Table of minimum direct gap and minimum optical phonon frequency for crystals that contain oxygen

For 13 crystals that contain oxygen, the minimum direct gap and minimum optical phonon frequency were calculated with BLYP using SIESTA, and the results are collected in the table below.

```
crystal                    minimum direct gap (eV)  min. optical phonon at Γ (cm⁻¹)
HfSiO4 (Cmmm)                                  1.8                           148.67
ZrSiO4 (Cmmm)                                  1.3                           147.09
TiO2 (P4_2/nmc)                                2.5                            51.90
ZnO (P4_2/mnm)                                 1.0                           -26.50
SnO2 (P4_2/nmc)                                0.2                            97.55
ZrO2 (P4_2/nmc)                                3.9                            56.00
TiGeO4 (F-43m)                                 4.0                           -78.98
Ba3MgNb2O9 (P-3m1)                             2.8                            91.48
HfO2 (P4_2/nmc)                                4.6                           -47.41
LaGa2BiO6 (R3)                                 3.0                           104.03
MgNb2Pb3O9 (P-3m1)                             2.7                           -96.68
PbZrO3 (cubic perovskite)                      2.5                          -114.95
WO3 (ReO3 type)                                1.5                          -284.34
```

The minimum direct gap ranges from 0.2 eV for SnO2 to 4.6 eV for HfO2. No clear trend links the minimum direct gap to the minimum optical phonon frequency across this set. The minimum direct gap increases at each step along TiO2 2.5 eV, ZrO2 3.9 eV, HfO2 4.6 eV, in which a single element is replaced by the next one down its group. In the table of phonon frequencies, negative entries stand for imaginary frequencies. Any such entry means that the structure is not stable as given.